## Computed values of mean nearest-neighbour distance, elastic constant C13, Poisson's ratio and elastic constant C11 for crystals of three elements

For 10 crystals of three elements, the mean nearest-neighbour distance, elastic constant C13, Poisson's ratio and elastic constant C11 were calculated with rVV10 using the unnamed code. The results are collected in the following table.

```
crystal           mean nearest-neighbour distance (Å)  C13 (GPa)  Poisson's ratio  C11 (GPa)
WMoSe4 (P-3m1)                                  2.571         14             0.24      168.7
WMoSe4 (P-6m2)                                  2.572         14             0.24      168.6
NiH2O2 (P-3m1)                                  1.200         30             0.25      167.1
ZnCN2 (R-3m)                                    1.478         75             0.37      143.5
PtSn3Se8 (P-3m1)                                2.732         25             0.30      104.2
ZrTeSe (P6_3mc)                                 2.808         14             0.32       88.6
ZrTeSe (P-3m1)                                  2.812         13             0.24       85.0
Ge4Te3Se (R-3m)                                 2.713         15             0.24       82.5
Zr3Te5Se (R3)                                   2.838         13             0.23       73.9
VCrTe4 (P-3m1)                                  2.733         25             0.32       69.9
```

A larger mean nearest-neighbour distance generally goes together with a lower elastic constant C11 in this table. WMoSe4 (P-3m1) and NiH2O2 run against this tendency. WMoSe4 (P-3m1) has the larger mean nearest-neighbour distance of the two (2.571 Å against 1.200 Å), yet its elastic constant C11 is higher (168.7 GPa against 167.1 GPa). The same departure is seen for WMoSe4 (P-6m2) relative to ZnCN2. Although WMoSe4 (P-6m2) has the larger mean nearest-neighbour distance (2.572 Å against 1.478 Å for ZnCN2), its elastic constant C11, 168.6 GPa, is higher than that of ZnCN2, which is 143.5 GPa. The largest mean nearest-neighbour distance in the table belongs to Zr3Te5Se, at 2.838 Å. The smallest belongs to NiH2O2, at 1.200 Å.